This table gives volumes per atom for 6 crystals that contain iodine. The values are not measured. They were calculated with PET-MAD-S 1.6, using UPET. The column with the mean atomic mass was not calculated. It is obtained from the formula of each crystal.

| crystal | volume per atom (Å³) | mean atomic mass (u) |
|---|---|---|
| NaIO4 (I4_1/a) | 13.939 | 36 |
| Na2CaIN (P4/mmm) | 22.552 | 45 |
| Zn2IBr3 (P-6m2) | 30.185 | 83 |
| KI (Cmcm) | 41.548 | 83 |
| SrI2 (Pnma) | 43.346 | 114 |
| Ba2NaTlI6 (P4/mmm) | 59.243 | 126 |

The volume per atom and the mean atomic mass tend to rise together: a larger volume per atom usually goes with a higher mean atomic mass.